Calculations with PET-OMAD-S in UPET 0.3.1 give the density, mean nearest-neighbour distance and formation energy of the 15 crystals that contain chlorine listed below. The mean atomic mass is not a calculated result. It follows directly from the formula.

```
crystal               density (g/cm³)  mean nearest-neighbour distance (Å)  formation energy (eV/atom)  mean atomic mass (u)
Mg4PNCl2 (I-4m2)                 2.61                               2.3339                     -1.0330                  26.6
Ag5PS4Cl2 (Amm2)                 5.18                               2.3238                     -0.2868                  64.1
Mg2CdPCl3 (P4/mmm)               3.38                               2.5785                     -1.1626                  42.6
Li5PS4Cl2 (Amm2)                 2.03                               2.2165                     -1.2560                  22.1
RbBa2PCl2 (P-6m2)                3.71                               3.2071                     -1.6871                  77.0
LaH2Cl (P6/mmm)                  3.65                               2.4627                     -1.0394                  44.1
KCl (CsCl type)                  2.37                               3.2367                     -1.9329                  37.3
K2TiBr2Cl4 (Imm2)                2.89                               2.6275                     -1.7566                  47.5
Cs2ScTlCl6 (P4/mmm)              3.75                               2.7904                     -1.7756                  72.8
GaAuNCl (R3m)                    8.61                               2.3158                      0.0859                  79.0
K2Ge2Br3Cl3 (P-4m2)              3.18                               2.8391                     -1.2193                  57.0
Cs4GeSnCl12 (R-3m)               3.51                               2.6557                     -1.5395                  63.8
Rb2Ge2Br3Cl3 (P-4m2)             3.66                               2.8521                     -1.2571                  66.2
Sr2NCl (R-3m)                    4.18                               2.7167                     -1.5343                  56.2
CuCl (zinc blende)               4.45                               2.2895                     -0.4057                  49.5
```

Of all entries, GaAuNCl shows the highest formation energy and KCl the lowest formation energy. As a rule, though not without exceptions, a larger mean nearest-neighbour distance goes with a lower formation energy in this table. Compare Mg4PNCl2 with Li5PS4Cl2: a larger mean nearest-neighbour distance for Mg4PNCl2 (2.3339 Å against 2.2165 Å) comes with a higher formation energy (-1.0330 eV/atom against -1.2560 eV/atom).